Calculated density of states near the Fermi level and volume per atom of crystals of three elements

The density of states near the Fermi level and volume per atom of 9 crystals of three elements in this table come from PBE calculations in VASP.

| crystal | structure | DOS within 0.2 eV of the Fermi level (states/eV per atom) | volume per atom (Å³) |
|---|---|---|---|
| Cd2SnTe3 | I4/mmm | 0.279 | 30.0 |
| InAlSb2 | Cm | 0.439 | 26.0 |
| Si2Ge3C | P3m1 | 0.081 | 18.8 |
| Mg2Sn3O5 | R3m | 0.197 | 16.5 |
| NiWGe | P4/nmm | 0.376 | 13.8 |
| V6FeAu | Pm-3 | 1.056 | 13.5 |
| AlNiRh | P3m1 | 0.607 | 13.1 |
| V6FeNi | Pm-3 | 0.884 | 12.6 |
| B5PN4 | R3m | 0.072 | 7.0 |

Between the volume per atom and the density of states near the Fermi level of these crystals no clear connection appears. Cd2SnTe3 has the largest volume per atom in the table, 30.0 Å³, and B5PN4 the smallest, 7.0 Å³.